The following table holds the distance to the site's neighbours, change in volume per atom and substitution energy of 14 phosphorus-doped crystals. All values come from calculations with PET-OMat-S in UPET.

| crystal | crystal structure | defect | mean distance to neighbours (Å) | change in volume (%) | substitution energy (eV) |
|---|---|---|---|---|---|
| Ge15Sn | Cm | P-doped, cell of 32 atoms | 2.47 | -0.36 | 0.222 |
| Si9Ge | I-4 | P-doped, cell of 30 atoms | 2.35 | -0.71 | 0.088 |
| MgCdS2 | P3m1 | P-doped, cell of 36 atoms | 2.47 | 0.55 | 2.530 |
| Co9S8 | Fm-3m | P-doped, cell of 34 atoms | 2.12 | 0.00 | 0.320 |
| La3CuGeSe7 | P6_3 | P-doped, cell of 24 atoms | 2.25 | -1.15 | 1.839 |
| RuSi | CsCl type | P-doped, cell of 32 atoms | 2.54 | 0.12 | 0.863 |
| HfTaC2 | P4/mmm | P-doped, cell of 32 atoms | 2.45 | 2.87 | 1.309 |
| CdHg5SeS5 | P3m1 | P-doped, cell of 36 atoms | 2.48 | 0.14 | 1.029 |
| Si5PbC6 | Cm | P-doped, cell of 24 atoms | 1.90 | -0.68 | 1.442 |
| HfCu2Se3 | C2/m | P-doped, cell of 24 atoms | 2.54 | -1.73 | 0.679 |
| Si3Ge5Sn3C | P3m1 | P-doped, cell of 36 atoms | 2.47 | -0.41 | 0.408 |
| Si7Ge5 | P3m1 | P-doped, cell of 36 atoms | 2.40 | -0.35 | 0.274 |
| SiSnC2 | P3m1 | P-doped, cell of 32 atoms | 1.93 | -0.63 | 1.391 |
| NbB | Cmcm | P-doped, cell of 28 atoms | 2.09 | 2.00 | 0.736 |

For these crystals, knowing the substitution energy tells us little about the distance to the site's neighbours.